Calculated maximum gap near the Fermi level, substitution energy and maximum atomic spin moment of gallium-doped crystals that contain oxygen

The table below lists the maximum gap near the Fermi level, substitution energy and maximum atomic spin moment of 18 gallium-doped crystals that contain oxygen. All values were calculated with r2SCAN in VASP.

```
crystal     crystal structure                      defect  max. gap near the Fermi level (eV)  substitution energy (eV)  max. spin moment of an atom (μB)
NiMoO4                   P2/c  Ga-doped, cell of 24 atoms                                 1.2                    −1.256                             1.577
BiFeO3                    R3c  Ga-doped, cell of 40 atoms                                 1.8                    −0.742                             3.997
WSnO4                   P2_13  Ga-doped, cell of 24 atoms                                 1.6                     0.926                             0.448
Ba2SnO4                  Pbam  Ga-doped, cell of 28 atoms                                 2.7                     1.358                             0.356
BaGeB2O6                  R-3  Ga-doped, cell of 70 atoms                                 4.8                     1.628                             0.077
Ca2Sn3O8                 C2/m  Ga-doped, cell of 26 atoms                                 3.2                     1.798                             0.164
CdSnO3                   Pnma  Ga-doped, cell of 40 atoms                                 1.6                     1.859                             0.114
HfSn3O8                  Pmmm  Ga-doped, cell of 24 atoms                                 2.4                     1.984                             0.130
Ba2ZnGe2O7            P-42_1m  Ga-doped, cell of 24 atoms                                 3.6                     2.182                             0.189
Ca2SnO4                  Pbam  Ga-doped, cell of 56 atoms                                 3.5                     2.345                             0.115
CaZnC2O6                  R-3  Ga-doped, cell of 40 atoms                                 4.2                     2.806                             0.160
BaSi6N8O                 Imm2  Ga-doped, cell of 32 atoms                                 4.4                     4.218                             0.171
Cd2SiGeO6                  R3  Ga-doped, cell of 40 atoms                                 2.5                     4.522                             0.075
MgBe3O4                 I-42m  Ga-doped, cell of 64 atoms                                 5.2                     4.959                             0.289
MgO                 rock salt  Ga-doped, cell of 32 atoms                                 3.8                     5.191                             0.400
YScSi2O7                   C2  Ga-doped, cell of 33 atoms                                 4.8                     5.920                             0.595
Na2CdSiO4              C222_1  Ga-doped, cell of 32 atoms                                 2.8                     6.189                             0.157
Si3GeO8                    C2  Ga-doped, cell of 48 atoms                                 5.2                     6.282                             0.182
```

The 3 crystals that contain cadmium have a mean maximum gap near the Fermi level of 2.3 eV, against 3.5 eV for the rest. Across most of the table, the crystals with a larger maximum gap near the Fermi level are also the ones with a higher substitution energy. One exception is Ga-doped BaGeB2O6 compared with Ga-doped Cd2SiGeO6: its maximum gap near the Fermi level is larger, 4.8 eV against 2.5 eV, but its substitution energy of 1.628 eV is lower than the 4.522 eV of Ga-doped Cd2SiGeO6.